Formation energy, band gap and volume per atom of crystals that contain chlorine

Below are calculated values of formation energy, band gap and volume per atom for 17 crystals that contain chlorine. The calculations used r2SCAN in the unnamed code.

| crystal | formation energy (eV/atom) | band gap (eV) | volume per atom (Å³) |
|---|---|---|---|
| Ca4ClF7 (Pm) | -3.95 | 6.635 | 15.30 |
| Cs2LiLaCl6 (Fm-3m) | -2.47 | 5.194 | 30.86 |
| BaCl2 (P-62m) | -2.95 | 5.092 | 29.45 |
| CsKSn4Cl10 (I422) | -1.46 | 3.308 | 30.10 |
| LaCl3 (Fm-3m) | -2.44 | 2.858 | 22.51 |
| Cs6BrCl3O (R-3c) | -1.94 | 2.518 | 40.01 |
| Cs6Br3ClO (R-3c) | -1.90 | 2.330 | 42.56 |
| CsRb3Pt2Cl12 (P-4m2) | -1.50 | 2.173 | 28.44 |
| Cs2InAgCl6 (Fm-3m) | -1.69 | 1.604 | 29.08 |
| Ag10P2S8I3Cl (Cm) | -0.33 | 1.503 | 23.36 |
| Cs4GeSnI7Cl5 (P1) | -1.38 | 0.847 | 40.49 |
| CuAgCl2 (P3m1) | -0.56 | 0.618 | 22.18 |
| SrHgCl3 (R3c) | -1.75 | 0.000 | 31.41 |
| Na2Cl3 (R-3c) | -1.43 | 0.000 | 24.24 |
| Ag2Cl3 (R-3c) | -0.58 | 0.000 | 22.87 |
| Cd2PCl (R3m) | -0.50 | 0.000 | 28.01 |
| Cd2SbCl (R3m) | -0.42 | 0.000 | 33.28 |

A higher formation energy usually goes with a smaller band gap here. This is a tendency, not a strict rule. Compare Ag10P2S8I3Cl with SrHgCl3. The formation energy of Ag10P2S8I3Cl is higher, at -0.33 eV/atom versus -1.75 eV/atom. Its band gap, at 1.503 eV versus 0.000 eV, is larger all the same.